Calculated band gap, interlayer binding energy and layer spacing of sheets that contain selenium

The band gap, interlayer binding energy and layer spacing of 12 sheets that contain selenium are given in the table below. None of these values is measured: each was calculated with PBE+D3(BJ) in VASP 6.6.1.

| crystal | form | band gap (eV) | binding energy of the two layers (J/m²) | layer spacing (Å) |
|---|---|---|---|---|
| NbSeS | parallel, Se over a hollow | 0.0 | 0.56 | 6.07 |
| ZrTeSe | turned 180°, Se over Zr | 0.0 | 0.44 | 6.46 |
| Sb2TeSe2 | parallel, Se over Te | 0.3 | 0.25 | 10.59 |
| BiSbTe2Se | parallel, Te over Se | 0.4 | 0.43 | 9.91 |
| SnSeS | turned 180°, S over S | 0.7 | 0.32 | 5.99 |
| PtSeS | turned 180°, S over Pt | 0.7 | 0.50 | 5.20 |
| MoTeSe | turned 180°, Te over Se | 0.8 | 0.37 | 7.26 |
| MoSeS | parallel, S over a hollow | 0.8 | 0.51 | 6.22 |
| WTeSe | turned 180°, Te over a hollow | 0.9 | 0.52 | 6.77 |
| WSeS | parallel, S over W | 1.1 | 0.55 | 6.21 |
| MoSe2 | parallel, Se over Mo | 1.1 | 0.53 | 6.36 |
| Al2TeSe | turned 180°, Se over Te | 1.4 | 0.18 | 8.99 |

With nearly equal layer spacing, 6.07 Å for NbSeS and 5.99 Å for SnSeS, the two crystals still have a clearly different band gap, 0.0 eV and 0.7 eV. No clear trend links the band gap to the layer spacing in this set of results.